Data: effective electron mass, band gap and effective hole mass of crystals that contain tin

For each of 8 crystals that contain tin, the table gives effective electron mass, band gap and effective hole mass. These are LAK results obtained with VASP. Structures: relaxed with r2SCAN prior to these calculations.

| crystal | electron mass (mₑ) | band gap (eV) | hole mass (mₑ) |
|---|---|---|---|
| SiGeSn2O8 (Pmmn) | 0.272 | 2.762 | 1.5 |
| CsSnI3 (P4/mbm) | 0.125 | 0.691 | 0.1 |
| ZrHf6SnO16 (Amm2) | 1.094 | 4.918 | 1.5 |
| ZnSnN2 (P2_1/c) | 0.103 | 0.765 | 0.3 |
| GeSnO4 (P312) | 0.444 | 3.171 | 3.2 |
| HfSn5N8 (I-4) | 0.169 | 1.109 | 0.7 |
| Si5Sn3 (Pm) | 0.227 | 0.752 | 0.2 |
| SiGe4Sn (I-4m2) | 0.050 | 0.556 | 0.1 |

- The 3 crystals that contain oxygen have a mean effective hole mass of 2.1 mₑ, the others one of 0.3 mₑ.
- Crystals with a larger band gap mostly have a larger effective hole mass as well.
- Against the tendency: band gap 4.918 eV for ZrHf6SnO16 and 3.171 eV for GeSnO4, effective hole mass 1.5 mₑ and 3.2 mₑ. The effective hole mass of ZrHf6SnO16 is thus smaller despite its larger band gap.